Crystals that contain rhodium: density and formation energy

For 6 crystals that contain rhodium, the density and formation energy were calculated with MACE-MPA-0 using MACE. The results are given below.

```
crystal             density (g/cm³)  formation energy (eV/atom)
LiRh2Si2 (P4/mbm)               6.6                      -0.759
Al2RhMo (P4/mmm)                7.5                      -0.512
Fe5CuRh4 (P4/m)                 9.3                       0.013
CoRh3 (Cu3Au type)             11.2                       0.052
AlCoCuRh (F-43m)                8.3                      -0.342
Pd3Rh3Bi5Sb (Cm)               11.3                      -0.304
```

Where the density is higher, the formation energy is usually higher as well. The tendency does not hold for Pd3Rh3Bi5Sb and Fe5CuRh4. Although Pd3Rh3Bi5Sb has the higher density, 11.3 g/cm³ compared with 9.3 g/cm³, its formation energy of -0.304 eV/atom is lower than the 0.013 eV/atom of Fe5CuRh4. CoRh3 and Pd3Rh3Bi5Sb have nearly the same density (11.2 g/cm³ and 11.3 g/cm³), but their formation energy differs clearly: 0.052 eV/atom against -0.304 eV/atom. The highest density in the table belongs to Pd3Rh3Bi5Sb, at 11.3 g/cm³. The lowest density belongs to LiRh2Si2, at 6.6 g/cm³.